Crystals of four elements: calculated volume per atom and density

For 10 crystals of four elements, the table gives the volume per atom and density as we calculate them with SevenNet-0+D3(BJ), using SevenNet. The mean atomic mass does not come from the calculations: it follows from the formula.

| crystal | structure | mean atomic mass (u) | volume per atom (Å³) | density (g/cm³) |
|---|---|---|---|---|
| WMoTe2S2 | P3m1 | 99.85 | 20.18 | 8.2 |
| Li2ScRhO4 | P-3m1 | 28.22 | 12.30 | 3.8 |
| W2MoSeS5 | Cm | 78.10 | 17.67 | 7.3 |
| Rb3KNa4Te4 | P-43m | 74.82 | 40.50 | 3.1 |
| LiSn2BiO6 | P4/mmm | 54.93 | 13.24 | 6.9 |
| YAlSi2O7 | C2/m | 25.82 | 11.02 | 3.9 |
| Y4HfGe3O14 | R-3m | 44.36 | 11.72 | 6.3 |
| ZnGaTlO4 | R3m | 57.64 | 12.57 | 7.6 |
| KLaHf2O6 | P4/mmm | 63.10 | 13.82 | 7.6 |
| ZrHfSi2O8 | Imm2 | 37.82 | 10.29 | 6.1 |

In most cases, a larger volume per atom goes with a higher mean atomic mass. The tendency does not hold for Li2ScRhO4 and Y4HfGe3O14. Although Li2ScRhO4 has the larger volume per atom of the two, 12.30 Å³ against 11.72 Å³, its mean atomic mass of 28.22 u is lower than the 44.36 u of Y4HfGe3O14. The volume per atom ranges from 10.29 Å³ for ZrHfSi2O8 to 40.50 Å³ for Rb3KNa4Te4. Averaged over the 7 crystals that contain oxygen, the volume per atom is 12.14 Å³, against 26.12 Å³ for the remaining crystals.

Calculations like these cannot tell whether every listed crystal can be made, and some exist only on paper.